# Calculated formation energy, mean nearest-neighbour distance, density and density of states near the Fermi level for crystals that contain lithium

Using VASP 6.6.1 with PBEsol, formation energy, mean nearest-neighbour distance, density and density of states near the Fermi level were calculated for 13 crystals that contain lithium. The table gives the results.

```
crystal             formation energy (eV/atom)  mean nearest-neighbour distance (Å)  density (g/cm³)  DOS within 0.2 eV of the Fermi level (states/eV per atom)
LiHfPd2 (Heusler)                      −0.6043                               2.7256            10.61                                                        0.6
Li4ZnRh2Pb (R3m)                       −0.2660                               2.5518             7.30                                                        0.3
LiCu2 (P6/mmm)                          0.0510                               2.4167             6.07                                                        0.3
LiMg2Pt (P6_3/mmc)                     −0.4811                               2.6366             5.95                                                        0.4
Li2Cd2AsN (R3m)                        −0.1554                               2.3363             5.58                                                        0.1
Li2Ga2CdSn (R3m)                       −0.1834                               2.7097             5.19                                                        0.4
LiFeO2 (I4_1/amd)                      −1.6109                               1.9504             4.88                                                        0.6
LiNb2AlO6 (Pmm2)                       −2.4536                               1.8525             4.59                                                        0.4
Li3LaMn2 (P6/mmm)                       0.3693                               2.7417             3.99                                                        0.9
LiFeSO (P4/nmm)                        −0.7077                               2.1743             3.68                                                        0.8
Li4MoO4 (I4/m)                         −1.9489                               1.9104             3.38                                                        0.3
Ca2LiGe (F-43m)                        −0.1937                               3.1117             2.86                                                        0.6
Li2Y (cubic Laves)                      0.1223                               3.0662             2.48                                                        0.9
```

At 0.3693 eV/atom, the formation energy of Li3LaMn2 is the highest in the set, while LiNb2AlO6 sits at the bottom with −2.4536 eV/atom. Crystals with a higher formation energy mostly have a larger mean nearest-neighbour distance as well, though not in every case. Li2Cd2AsN and LiHfPd2 go against this: Li2Cd2AsN has the higher formation energy (−0.1554 eV/atom against −0.6043 eV/atom), yet its mean nearest-neighbour distance is smaller, 2.3363 Å against 2.7256 Å. Splitting the table, the 4 crystals that contain oxygen give a mean formation energy of −1.6803 eV/atom, and the remaining ones −0.1490 eV/atom.